## Crystals that contain tellurium compared by elastic constant C13, Young's modulus, transverse speed of sound and density

Listed below are 12 crystals that contain tellurium together with their elastic constant C13, Young's modulus, transverse speed of sound and density, as calculated in UPET at the PET-OMat-S+D3(BJ) level.

```
crystal     structure  C13 (GPa)  Young's modulus (GPa)  transverse speed of sound (km/s)  density (g/cm³)
Zn5Te3Se2       I-4m2         43                  61.09                             2.050            5.556
Mg3TeSeS         P3m1         35                  35.22                             1.995            3.224
MgZn2Te2Se      I-4m2         39                  48.82                             1.940            4.880
MgCu2GeTe4      I-42m         44                  47.79                             1.802            5.477
Cu2HgGeTe4      I-42m         45                  48.13                             1.633            6.700
ZnCdTe2          P3m1         28                  40.58                             1.624            5.727
ZnCd2Te3        I-4m2         37                  38.96                             1.587            5.745
Cd5TeSe4        I-4m2         42                  37.60                             1.567            5.595
Cd3Te2Se         P3m1         29                  34.43                             1.488            5.694
Cd6Te5Se         P31m         27                  33.40                             1.463            5.724
AlAgHg2Te4      I-42m         38                  37.60                             1.441            6.686
Hg2TeSe           R3m         30                  36.12                             1.304            7.799
```

As a general trend, a crystal with a higher transverse speed of sound tends to have a lower density. The trend does not hold for Cu2HgGeTe4 and Cd3Te2Se. Although the transverse speed of sound of Cu2HgGeTe4 is higher (1.633 km/s against 1.488 km/s), its density of 6.700 g/cm³ is higher than the 5.694 g/cm³ of Cd3Te2Se. Another counter-example is given by Zn5Te3Se2 and MgZn2Te2Se. Although Zn5Te3Se2 has a higher transverse speed of sound (2.050 km/s, against 1.940 km/s for MgZn2Te2Se), its density of 5.556 g/cm³ is higher than the 4.880 g/cm³ found for MgZn2Te2Se. Of the crystals in the table, 3 contain magnesium. Their transverse speed of sound averages 1.912 km/s, against 1.573 km/s for the others.